**Computed band gaps for a set of crystals of three elements**

The table lists the band gaps of 18 crystals of three elements, calculated with rSCAN in GPAW. Crystal structures were relaxed beforehand with PBEsol. The mean atomic mass is not a calculated result. It follows from the chemical formula.

```
crystal          structure  mean atomic mass (u)  band gap (eV)
AlTlF4              I4/mcm                    51           4.60
Al2BN3                P3m1                    18           3.67
Si5SnC6               P31m                    28           2.81
Al2CoO4             spinel                    25           2.36
Ga2AsP              Pmn2_1                    61           1.61
Si3SnC4               P3m1                    31           1.40
NbCoSn        half-Heusler                    90           1.17
Cu3AgO2               R-3m                    55           0.93
TlSnF3    cubic perovskite                    76           0.42
Si3GeC2                 Cc                    30           0.36
Co3InN               Pm-3m                    61           0.00
TaNbMo2            Heusler                   116           0.00
Fe2TeSe              P-6m2                    80           0.00
BaLu2Hf              P-6m2                   166           0.00
Zr6FeTe2             P-62m                    95           0.00
In2CS                 P3m1                    68           0.00
WMoSi4                Cmme                    65           0.00
NiIrGe            P6_3/mmc                   108           0.00
```

Crystals with a higher mean atomic mass tend to have a smaller band gap. Counter to this, NbCoSn combines a higher mean atomic mass than Co3InN (90 u against 61 u) with a larger band gap (1.17 eV against 0.00 eV). Another exception concerns Ga2AsP and Si3GeC2. Although Ga2AsP has a higher mean atomic mass than Si3GeC2 (61 u against 30 u), its band gap is larger: 1.61 eV against 0.36 eV. For the 3 members that contain aluminium, the mean band gap is 3.54 eV. For all other members it is 0.58 eV.